The table lists the minimum direct gaps of 6 crystals of four elements, calculated with r2SCAN in GPAW. The crystal structures were relaxed beforehand with rVV10. The mean atomic mass is not a calculated result. It follows directly from the chemical formula.

```
crystal,mean atomic mass (u),minimum direct gap (eV)
WMoTe3S,115.77,0.28
ScGe2SbTe5,105.55,0.42
GaGe2BiSe5,90.98,0.55
ScGe2SbSe5,78.54,0.79
ScGe2SbS5,52.48,0.97
W3MoSe2S6,83.15,1.03
```

Sorted by mean atomic mass, the crystals fall roughly into the reverse order by minimum direct gap. A higher mean atomic mass usually comes with a smaller minimum direct gap. The tendency does not hold for W3MoSe2S6 and ScGe2SbSe5. The mean atomic mass of W3MoSe2S6, 83.15 u, is higher than that of ScGe2SbSe5, 78.54 u, but its minimum direct gap, 1.03 eV, is larger than the 0.79 eV of ScGe2SbSe5. The minimum direct gap is largest for W3MoSe2S6 (1.03 eV) and smallest for WMoTe3S (0.28 eV). In the series ScGe2SbS5 0.97 eV, ScGe2SbSe5 0.79 eV, ScGe2SbTe5 0.42 eV, one element is replaced at each step by the next element down its group, and the minimum direct gap decreases every time.

Calculations of this kind do not show whether all of these crystals can be made. Some of them exist only on paper.